## Computed entropy at 298 K, density and elastic constant C13 of crystals of space group P3m1

Here we turn to 12 crystals of space group P3m1. Their entropy at 298 K, density and elastic constant C13, as listed in the table, come from calculations with PBEsol performed in VASP 6.6.1.

| crystal | entropy at 298 K (J/(K·mol of atoms)) | density (g/cm³) | C13 (GPa) |
|---|---|---|---|
| GaAlN2 | 13.5 | 4.741 | 97.60 |
| ScAlGaN3 | 15.8 | 5.266 | 93.90 |
| MgZn2O3 | 20.1 | 4.737 | 89.82 |
| Si7Ge | 21.3 | 2.749 | 35.97 |
| ZnBeS2 | 22.5 | 3.446 | 46.02 |
| Al2InAs3 | 31.7 | 4.428 | 35.96 |
| LuCuS2 | 32.2 | 6.691 | 54.17 |
| Ga2SbP | 33.0 | 5.023 | 28.16 |
| ZnCd2S3 | 34.4 | 4.674 | 46.33 |
| In3AsP2 | 34.7 | 5.064 | 35.62 |
| MgHgS2 | 35.1 | 4.998 | 42.43 |
| AlInSbAs | 36.4 | 4.897 | 28.28 |

- No crystal in the table exceeds AlInSbAs in entropy at 298 K (36.4 J/(K·mol of atoms)), and none falls below GaAlN2 (13.5 J/(K·mol of atoms)).
- Broadly speaking, entropy at 298 K and elastic constant C13 move in opposite directions: the crystals whose entropy at 298 K is higher mostly show a lower elastic constant C13.
- Counter to this trend, the entropy at 298 K of LuCuS2 (32.2 J/(K·mol of atoms)) is higher than that of Si7Ge (21.3 J/(K·mol of atoms)), and yet the elastic constant C13 of LuCuS2 (54.17 GPa) is higher than that of Si7Ge (35.97 GPa).
- A mean entropy at 298 K of 20.8 J/(K·mol of atoms) holds for the 3 crystals that contain gallium, and one of 29.8 J/(K·mol of atoms) for all other entries.